### Calculated defect formation energy, outward shift of the neighbours and maximum shift of a host atom of point defects in crystals that contain manganese

The following table presents calculated values of the defect formation energy, outward shift of the neighbours and maximum shift of a host atom for 19 point defects in crystals that contain manganese. The calculations were performed in UPET 0.3.1 with PET-OMat-S.

| crystal | crystal structure | defect | defect formation energy (eV) | mean outward shift of neighbours (Å) | max. shift of a host atom (Å) |
|---|---|---|---|---|---|
| MnCrB2 | Amm2 | Mn-on-Cr antisite, cell of 24 atoms | -0.019 | -0.01 | 0.0 |
| MnPt3 | Cu3Au type | Mn vacancy, cell of 31 atoms | 2.084 | -0.03 | 0.0 |
| MnAuSn | half-Heusler | Sn-on-Mn antisite, cell of 24 atoms | 0.011 | 0.05 | 0.1 |
| MnCo2Ni | Pmm2 | Ni-on-Co antisite (next to 6 Co, 4 Mn and 2 Ni), cell of 32 atoms | -0.139 | 0.01 | 0.0 |
| MnP | Pnma | Mn vacancy, cell of 31 atoms | 0.683 | -0.05 | 0.1 |
| Nb2MnCoSb2 | R3m | Mn-on-Co antisite, cell of 24 atoms | 0.429 | -0.02 | 0.0 |
| MnFe2Co6Si3 | I4/mmm | Co vacancy (next to 4 Fe and 4 Si), cell of 23 atoms | 0.960 | -0.09 | 0.2 |
| MnNiP | P-62m | P vacancy (next to 3 Mn and 6 Ni), cell of 26 atoms | 2.030 | -0.05 | 0.1 |
| Mn2FeIr | Heusler | Ir-on-Fe antisite, cell of 32 atoms | -0.454 | 0.05 | 0.0 |
| Rb2MnTe2 | Ibam | Rb vacancy, cell of 29 atoms | 1.804 | 0.03 | 0.2 |
| MnFe3 | P4/mmm | Mn vacancy, cell of 31 atoms | 1.976 | -0.06 | 0.1 |
| Li2MnCl4 | I4/mmm | Li-on-Mn antisite, cell of 28 atoms | -1.213 | 0.05 | 0.1 |
| Cs2MnTe2 | Ibam | Te vacancy, cell of 29 atoms | 3.371 | -0.06 | 0.3 |
| MnSe2 | Pa-3 | Mn vacancy, cell of 23 atoms | 0.518 | 0.08 | 0.1 |
| BaMn2As2 | I4/mmm | Ba vacancy, cell of 24 atoms | 2.126 | -0.03 | 0.2 |
| MnNi | CsCl type | Mn vacancy, cell of 31 atoms | 1.372 | -0.02 | 0.0 |
| MnRu3 | P6_3/mmc | Ru-on-Mn antisite, cell of 24 atoms | 0.109 | 0.02 | 0.0 |
| MnHg | CsCl type | Hg vacancy, cell of 31 atoms | 0.923 | -0.05 | 0.1 |
| Mn2SeS | R-3m | Mn vacancy, cell of 27 atoms | -0.304 | 0.10 | 0.1 |

Among these crystals, the defect formation energy is highest for the Te vacancy in Cs2MnTe2 (3.371 eV) and lowest for the Li-on-Mn antisite in Li2MnCl4 (-1.213 eV). As a general tendency, rather than a rule, the crystals with a higher defect formation energy are those with a smaller outward shift of the neighbours. Compared with the Co vacancy in MnFe2Co6Si3, the Ba vacancy in BaMn2As2 has the higher defect formation energy (2.126 eV against 0.960 eV) and nevertheless the larger outward shift of the neighbours (-0.03 Å against -0.09 Å), contrary to the tendency.